Volume per atom, net spin moment per atom and formation energy of crystals of space group P4/mbm

The table gives calculated volume per atom, net spin moment per atom and formation energy for 8 crystals of space group P4/mbm. The calculations were done in VASP at the PBE level. Unlike the other columns, the mean atomic mass is taken from the formula and not from the calculations.

```
crystal	volume per atom (Å³)	net moment per atom (μB)	formation energy (eV/atom)	mean atomic mass (u)
Zr9Fe2P4	17.83	0.000	-0.94	70.4
Ta3Co5C2	11.47	0.358	-0.05	86.2
V3Pt5C2	13.56	0.007	0.17	115.2
Y2InCo2	20.04	0.185	-0.29	82.1
VCd2Ni5C2	11.80	0.035	0.29	59.3
CoW2C2	10.21	0.000	0.54	90.1
Sc2AlNi2	16.17	0.000	-0.55	46.9
Sc2FeRh5B2	13.31	0.426	-0.72	68.2
```

Knowing the volume per atom of a crystal in this table does not tell us much about its net spin moment per atom. The volume per atom is almost the same for V3Pt5C2 (13.56 Å³) and Sc2FeRh5B2 (13.31 Å³), while the net spin moment per atom differs clearly: 0.007 μB against 0.426 μB. Compared with measurements, PBE usually gives slightly larger volumes and therefore slightly lower densities.